## Band gaps of crystals that contain silicon

Listed below are 9 crystals that contain silicon together with their band gaps. These values were obtained from calculations with LC-ωPBE performed in VASP 6.6.1. These calculations were performed on structures relaxed in advance with HSE06. Values of the mean atomic mass were taken from the chemical formula and did not come from the calculations.

```
crystal	band gap (eV)	mean atomic mass (u)
ZnSiO3 (R3c)	11.7	28
SiTe2 (P4_12_12)	6.1	94
MgGa2SiAs4 (I-4)	5.8	61
MgGa2SiAs4 (Ama2)	5.3	61
Zn4Si3GeO12 (R3)	11.1	31
MgSiO3 (Cmcm)	13.2	20
Zn4SiGe3O12 (R3)	9.8	35
MgGa2SiAs4 (I-42m)	6.0	61
MgGa2SiAs4 (Aem2)	5.6	61
```

The mean atomic mass and the band gap tended to move in opposite directions: where the mean atomic mass was higher, the band gap was usually smaller. A comparison of SiTe2 and MgGa2SiAs4 (Ama2) gave a contrary result: SiTe2 had a higher mean atomic mass (94 u, against 61 u for MgGa2SiAs4 (Ama2)), but its band gap was larger (6.1 eV, against 5.3 eV). The 4 crystals that contain oxygen had a mean band gap of 11.4 eV, against 5.8 eV for the others. Of the crystals in the table, MgSiO3 had the largest band gap, at 13.2 eV, and MgGa2SiAs4 (Ama2) the smallest, at 5.3 eV.